Calculated distance to the site's neighbours and change in volume per atom for point defects in crystals that contain cadmium

This entry collects the distance to the site's neighbours and change in volume per atom of 14 point defects in crystals that contain cadmium. All values come from r2SCAN calculations run in VASP.

<table>
<tr><th>crystal</th><th>crystal structure</th><th>defect</th><th>mean distance to neighbours (Å)</th><th>change in volume (%)</th></tr>
<tr><td>CaCd2C3N6</td><td>C2/m</td><td>16.7% O</td><td>1.2168</td><td>8.44</td></tr>
<tr><td>ZnCd2Hg3Se6</td><td>Cm</td><td>8.33% Cl</td><td>3.0067</td><td>2.98</td></tr>
<tr><td>Cd2HgS3</td><td>P3m1</td><td>25% In</td><td>2.5947</td><td>2.80</td></tr>
<tr><td>CdSnAs2</td><td>I-42d</td><td>Bi-doped, cell of 32 atoms</td><td>2.7804</td><td>1.29</td></tr>
<tr><td>ZnCdTeSe</td><td>Pmm2</td><td>12.5% In</td><td>2.7979</td><td>1.17</td></tr>
<tr><td>CdZnS2</td><td>P3m1</td><td>Al-doped, cell of 36 atoms</td><td>2.3127</td><td>1.15</td></tr>
<tr><td>CdHg2Te3</td><td>P3m1</td><td>Bi-doped, cell of 24 atoms</td><td>2.8461</td><td>0.30</td></tr>
<tr><td>MgZn2CdS4</td><td>P3m1</td><td>Hg-doped, cell of 32 atoms</td><td>2.5277</td><td>0.12</td></tr>
<tr><td>CaCdAu2</td><td>Heusler</td><td>Zn-doped, cell of 32 atoms</td><td>3.0357</td><td>-0.07</td></tr>
<tr><td>CdHg5Te6</td><td>P1</td><td>8.33% Bi</td><td>2.9452</td><td>-0.90</td></tr>
<tr><td>Cd2Hg3Te3Se2</td><td>Cm</td><td>P-doped, cell of 30 atoms</td><td>2.4991</td><td>-1.30</td></tr>
<tr><td>CdHg3Te4</td><td>P-43m</td><td>Li-doped, cell of 32 atoms</td><td>2.7287</td><td>-1.60</td></tr>
<tr><td>Cd4SeS3</td><td>P3m1</td><td>25% Al</td><td>2.4611</td><td>-2.96</td></tr>
<tr><td>Cd2TeSe</td><td>R3m</td><td>25% P</td><td>2.5218</td><td>-4.42</td></tr>
</table>

The change in volume per atom and the distance to the site's neighbours show no clear relation in this table. Averaged over the 6 crystals that contain tellurium, the change in volume per atom is -1.12 %, against 1.72 % for the rest. The largest change in volume per atom in the set belongs to CaCd2C3N6 with 16.7% O (8.44 %), and the smallest belongs to Cd2TeSe with 25% P (-4.42 %).